The electron affinity, ionisation energy and minimum direct gap shown for these 12 films with (110) faces are calculated values, obtained with PBE+D4 in CP2K 2026.2. Before these calculations, the crystal structures were relaxed with PBE.

```
crystal         crystal structure    film  electron affinity (eV)  ionisation energy (eV)  minimum direct gap (eV)
ZnHgO2(110)                  Cmmm   6.1 Å                    5.35                    5.53                      0.2
ZnO(110)              zinc blende  11.5 Å                    4.92                    6.01                      1.1
InN(110)              zinc blende  10.7 Å                    4.80                    5.21                      0.4
AlAs(110)             zinc blende  10.1 Å                    4.57                    5.39                      1.3
InCuSe2(110)                I-42d   6.2 Å                    4.28                    5.14                      1.0
InAs(110)             zinc blende  10.9 Å                    4.27                    4.86                      0.6
CuInS2(110)                 I-42d   5.9 Å                    4.25                    5.18                      0.9
AlN(110)                rock salt  12.9 Å                    3.47                    4.68                      1.2
AlHO2(110)                   Pnma   4.1 Å                    2.60                    6.56                      4.0
BaSrCl2F2(110)               Imma   4.3 Å                    2.00                    7.53                      5.6
NaC(110)                 I4_1/acd   9.6 Å                    1.51                    4.94                      3.4
BaO(110)                rock salt  11.9 Å                    1.07                    2.68                      1.8
```

No other crystal in the table reaches the electron affinity of ZnHgO2(110), 5.35 eV, and none falls below that of BaO(110), 1.07 eV. Sorting the table by electron affinity reveals a broad trend: crystals with a larger electron affinity mostly have a smaller minimum direct gap. The rule does not hold for every pair. ZnO(110) has a larger electron affinity than InAs(110) (4.92 eV against 4.27 eV), yet a larger minimum direct gap (1.1 eV against 0.6 eV). Comparing AlAs(110) with CuInS2(110) gives one more exception. The larger electron affinity belongs to AlAs(110), at 4.57 eV against 4.25 eV, but its minimum direct gap of 1.3 eV is still larger than the 0.9 eV of CuInS2(110).